The lattice parameter c, minimum direct gap and lattice parameter b of crystals of space group Imm2 that contain phosphorus

The table below lists the lattice parameter c, minimum direct gap and lattice parameter b of 7 crystals of space group Imm2 that contain phosphorus, as calculated with r2SCAN+D3(BJ) in GPAW.

| crystal | c (Å) | minimum direct gap (eV) | b (Å) |
|---|---|---|---|
| Ga2BAs2P | 5.3544 | 0.9 | 11.2207 |
| Ga3AsP2 | 5.5188 | 1.9 | 11.7099 |
| Al3AsP2 | 5.5228 | 1.9 | 11.7184 |
| Al3As2P | 5.5873 | 1.9 | 11.8594 |
| In3AsP2 | 5.9394 | 0.8 | 12.6031 |
| In3As2P | 5.9981 | 0.5 | 12.7360 |
| AlB3P4 | 5.9760 | 1.2 | 14.5931 |

Crystals with a larger lattice parameter b mostly have a larger lattice parameter c as well. Not every pair fits, however. For AlB3P4 and In3As2P the lattice parameter b is 14.5931 Å and 12.7360 Å, and the lattice parameter c is 5.9760 Å and 5.9981 Å, so the larger lattice parameter b here goes with the smaller lattice parameter c.